Mean nearest-neighbour distance and Poisson's ratio of crystals that contain tungsten

We calculated the mean nearest-neighbour distance and Poisson's ratio of 14 crystals that contain tungsten with r2SCAN, running the calculations in the unnamed code. The table gathers the results.

| crystal | mean nearest-neighbour distance (Å) | Poisson's ratio |
|---|---|---|
| NbAl10W (P312) | 2.7551 | 0.20 |
| TiAl10W (P312) | 2.7574 | 0.23 |
| NbAlWC (P-6m2) | 2.3079 | 0.24 |
| HfNb2WN4 (P-6m2) | 2.1837 | 0.26 |
| Ta3WC2 (P3m1) | 2.1650 | 0.27 |
| TaCo6W (P-6m2) | 2.4604 | 0.28 |
| V2FeW (Heusler) | 2.5653 | 0.29 |
| ZrWC (P3m1) | 2.1936 | 0.30 |
| VWGe (I4mm) | 2.6595 | 0.34 |
| WMoPb2O8 (I-4) | 1.9203 | 0.34 |
| AlNi2W (Heusler) | 2.5389 | 0.38 |
| NbNiWMo (F-43m) | 2.6955 | 0.39 |
| WN (wurtzite) | 1.9922 | 0.40 |
| Ti3W5 (R32) | 2.5931 | 0.41 |

The mean nearest-neighbour distance and the Poisson's ratio do not follow each other in any clear way across these crystals. Even with nearly equal mean nearest-neighbour distance, at 2.5653 Å for V2FeW and 2.5389 Å for AlNi2W, the two crystals differ clearly in Poisson's ratio, which is 0.29 and 0.38. Scanning the mean nearest-neighbour distance column, you will find the largest value for TiAl10W, at 2.7574 Å, and the smallest for WMoPb2O8, at 1.9203 Å.